## Calculated lattice parameter b, lattice parameter a and formation energy across crystals of space group Cm

The table lists the lattice parameter b, lattice parameter a and formation energy of 9 crystals of space group Cm, which we calculate with PW91 in VASP.

```
crystal     b (Å)    a (Å)  formation energy (eV/atom)
Al2AsP       3.97  13.1637                     -0.5974
Hf2Ti2ZnAu   3.16  11.5981                     -0.2794
In2AsP       4.29  14.2353                     -0.2440
SiGe         3.97  13.1603                      0.0250
Si3Ge3Sn2    4.15  13.6965                      0.0796
Si3GeSn2     4.18  13.8539                      0.1140
SiSn         4.29  14.1852                      0.1519
Si5GeSn2     4.08  15.1640                      0.1601
Si3Ge3Pb2    4.19  13.8735                      0.2203
```

A larger lattice parameter b tends to go with a larger lattice parameter a in this set. One exception involves Si3Ge3Pb2 and Si5GeSn2. The lattice parameter b of Si3Ge3Pb2 is larger (4.19 Å against 4.08 Å), but its lattice parameter a is smaller (13.8735 Å against 15.1640 Å). Splitting the table, we find a mean lattice parameter a of 14.2249 Å for the 4 crystals that contain tin and of 13.2062 Å for all others. At 15.1640 Å, the lattice parameter a of Si5GeSn2 exceeds that of every other crystal here, and at 11.5981 Å, the lattice parameter a of Hf2Ti2ZnAu falls below all the rest.